Calculated gap between filled and empty levels and maximum shift of a host atom of point defects in crystals that contain cadmium

For 10 point defects in crystals that contain cadmium, the gap between filled and empty levels and maximum shift of a host atom given below were calculated with WC, using SIESTA.

| crystal | crystal structure | defect | gap between filled and empty levels (eV) | max. shift of a host atom (Å) |
|---|---|---|---|---|
| MgCd2S3 | P3m1 | S vacancy (next to 4 Cd), cell of 23 atoms | 1.461 | 0.729 |
| Mg2ZnCdTe4 | Cm | Te vacancy (next to 3 Mg and 1 Zn), cell of 31 atoms | 1.302 | 0.792 |
| CdTe | zinc blende | Te vacancy, cell of 31 atoms | 1.060 | 0.654 |
| CdHgS2 | P3m1 | S vacancy (site 5 of 6), cell of 35 atoms | 0.637 | 1.092 |
| MgCdTe2 | P3m1 | Mg interstitial, cell of 37 atoms | 0.507 | 2.869 |
| Cd6Te3Se2S | P3m1 | Se-on-Te antisite (site 3 of 3), cell of 36 atoms | 0.114 | 0.140 |
| CdCu2SnTe4 | I-42m | Cd vacancy, cell of 31 atoms | 0.000 | 0.324 |
| CdF2 | fluorite | Cd vacancy, cell of 23 atoms | 0.000 | 0.176 |
| Mg3Zn2CdO6 | P3m1 | Mg vacancy (site 2 of 3), cell of 35 atoms | 0.000 | 0.290 |
| CdCl2 | – | Cd vacancy, sheet, cell of 35 atoms | 0.000 | 0.062 |

Where the maximum shift of a host atom is larger, the gap between filled and empty levels is mostly larger too. The Mg interstitial in MgCdTe2 and the S vacancy in MgCd2S3 are one exception. The Mg interstitial in MgCdTe2 has the larger maximum shift of a host atom of the two, 2.869 Å compared with 0.729 Å, while its gap between filled and empty levels, 0.507 eV, is smaller than that of the S vacancy in MgCd2S3, 1.461 eV. In addition, the Cd vacancy in CdCu2SnTe4 has a larger maximum shift of a host atom than the Se-on-Te antisite in Cd6Te3Se2S (0.324 Å and 0.140 Å, respectively) but a smaller gap between filled and empty levels (0.000 eV and 0.114 eV, respectively), which constitutes a further exception. The Mg interstitial in MgCdTe2 has the largest maximum shift of a host atom in the table, 2.869 Å. The smallest value, 0.062 Å, belongs to the Cd vacancy in CdCl2.